### Computed band gap, mean nearest-neighbour distance and surface energy across films that contain gallium

The table below lists the band gap, mean nearest-neighbour distance and surface energy of 12 films that contain gallium, all calculated with PBEsol in VASP.

| crystal | crystal structure | film | band gap (eV) | mean nearest-neighbour distance (Å) | surface energy (J/m²) |
|---|---|---|---|---|---|
| GaB2N3(100) | Imm2 | 4.1 Å | 1.0 | 1.5533 | 2.14 |
| Li3AlGa2O6(100) | C2/m | 8.4 Å | 0.0 | 1.8541 | 2.21 |
| Ga3AlN4(11-20) | P3m1 | 6.3 Å | 2.0 | 1.8583 | 1.98 |
| Sc3Ga2N5(100) | C2/m | 9.0 Å | 0.9 | 2.0273 | 2.71 |
| GaP(11-20) | wurtzite | 15.3 Å | 1.3 | 2.3325 | 0.79 |
| AlGa2P3(100) | I-4m2 | 5.8 Å | 0.3 | 2.3381 | 0.97 |
| Ga3As2P(11-20) | P3m1 | 3.9 Å | 1.6 | 2.3468 | 0.59 |
| Al3Ga3Sb2As3P(010) | Cm | 6.1 Å | 0.2 | 2.4558 | 0.72 |
| GaIn2As2P(11-20) | P3m1 | 8.3 Å | 1.1 | 2.4878 | 0.59 |
| Ga2In2SbAs3(11-20) | R3m | 8.5 Å | 0.9 | 2.5339 | 0.53 |
| Zr2GaBi(010) | Amm2 | 5.9 Å | 0.0 | 2.7928 | 1.65 |
| Ga2AuBi3(11-20) | P6/mmm | 8.2 Å | 0.0 | 2.8674 | 0.37 |

- Ga2AuBi3(11-20) has the largest mean nearest-neighbour distance in the table, 2.8674 Å, and GaB2N3(100) the smallest mean nearest-neighbour distance, 1.5533 Å.
- A tendency can be seen for the mean nearest-neighbour distance to be smaller in crystals whose surface energy is higher.
- For Zr2GaBi(010) and Ga3As2P(11-20) the tendency does not hold. With 1.65 J/m², the surface energy of Zr2GaBi(010) is higher than the 0.59 J/m² of Ga3As2P(11-20), yet its mean nearest-neighbour distance, 2.7928 Å, is larger than 2.3468 Å.